Crystals of space group P31m that contain nitrogen: formation energy, lattice parameter a and density

The table lists the formation energy, lattice parameter a and density of 8 crystals of space group P31m that contain nitrogen, calculated with PET-MAD-S 1.6 in UPET.

| crystal | formation energy (eV/atom) | a (Å) | density (g/cm³) |
|---|---|---|---|
| GaIn5N6 | -0.2044 | 6.04 | 6.8 |
| AlIn5N6 | -0.3614 | 6.01 | 6.5 |
| ScAl2Ga3N6 | -1.1940 | 5.58 | 4.7 |
| Al3Ga2InN6 | -1.0378 | 5.54 | 5.0 |
| Al9GaIn2N12 | -1.2557 | 5.51 | 4.3 |
| AlIn2B3N6 | -0.3283 | 5.21 | 5.3 |
| ScAl2B3N6 | -1.0163 | 5.09 | 3.4 |
| AlB5N6 | -1.2499 | 4.59 | 3.5 |

With some exceptions, the crystals with larger lattice parameters a are also those with higher densities. ScAl2Ga3N6 and AlIn2B3N6 run against this tendency. Although the lattice parameter a of ScAl2Ga3N6 is larger, 5.58 Å as against 5.21 Å, its density (4.7 g/cm³) is lower than that of AlIn2B3N6 (5.3 g/cm³). GaIn5N6 has the largest lattice parameter a in the table (6.04 Å). The smallest lattice parameter a is found for AlB5N6 (4.59 Å).